Using PBEsol as implemented in VASP, we computed the surface energy, electron affinity, minimum direct gap and mean nearest-neighbour distance of 10 films with (11-20) faces. The table below summarizes these values.

```
crystal	crystal structure	film	surface energy (J/m²)	electron affinity (eV)	minimum direct gap (eV)	mean nearest-neighbour distance (Å)
Mg2ZnS3(11-20)	P-3m1	5.4 Å	1.044	4.39	0.3	2.4657
InAlN2(11-20)	R3m	8.3 Å	1.568	4.35	0.9	1.9151
LiScS2(11-20)	P-6m2	8.7 Å	0.421	3.58	1.7	2.4541
MgBeHgS3(11-20)	P3m1	3.9 Å	0.241	3.47	2.5	2.2008
MgAlGaO4(11-20)	R3m	7.9 Å	1.034	3.31	2.5	1.8940
AlN(11-20)	P6_3/mmc	16.5 Å	2.145	2.54	2.1	1.8962
AlBN2(11-20)	P3m1	7.1 Å	1.183	2.54	2.5	1.5919
LaMg2TaO6(11-20)	R-3	11.1 Å	0.823	2.00	3.9	2.0056
LuYO3(11-20)	P3m1	3.6 Å	1.354	1.89	3.1	2.0716
LaCuO2(11-20)	R-3m	9.5 Å	0.793	1.56	1.9	1.9211
```

The values of the minimum direct gap span from 0.3 eV, found for Mg2ZnS3(11-20), to 3.9 eV, found for LaMg2TaO6(11-20). In general, the minimum direct gap is smaller where the electron affinity is larger, although the trend is not strict.

An exception is MgBeHgS3(11-20): its electron affinity is larger than that of LaCuO2(11-20) (3.47 eV against 1.56 eV), yet its minimum direct gap is larger (2.5 eV against 1.9 eV). For the 4 crystals that contain oxygen, the mean minimum direct gap comes to 2.9 eV, against 1.7 eV for all others.